The values in this table are calculated density and mean nearest-neighbour distance for 11 crystals that contain tungsten, obtained with rev-vdW-DF2 as implemented in VASP.

```
crystal	density (g/cm³)	mean nearest-neighbour distance (Å)
W2Mo2Te6SeS (Cm)	8.304	2.6370
W2Mo2Se7S (P3m1)	7.839	2.5222
WGeO4 (P4/mmm)	9.016	2.1075
NbWTeSe3 (P3m1)	7.947	2.6104
TaNbW2Se8 (P-6m2)	8.270	2.5755
ReW2MoSe8 (Pmm2)	8.653	2.5330
Ti2WMoS8 (P3m1)	4.757	2.4200
TiWMo2Te8 (P3m1)	7.761	2.7446
TaWSe3S (P3m1)	8.493	2.5318
W3MoSe4S4 (Pmm2)	7.861	2.4793
TiWTeSe3 (P-3m1)	7.362	2.5930
```

WGeO4 has the highest density, 9.016 g/cm³, while Ti2WMoS8 has the lowest, 4.757 g/cm³. The density and the mean nearest-neighbour distance show no clear relation in this table.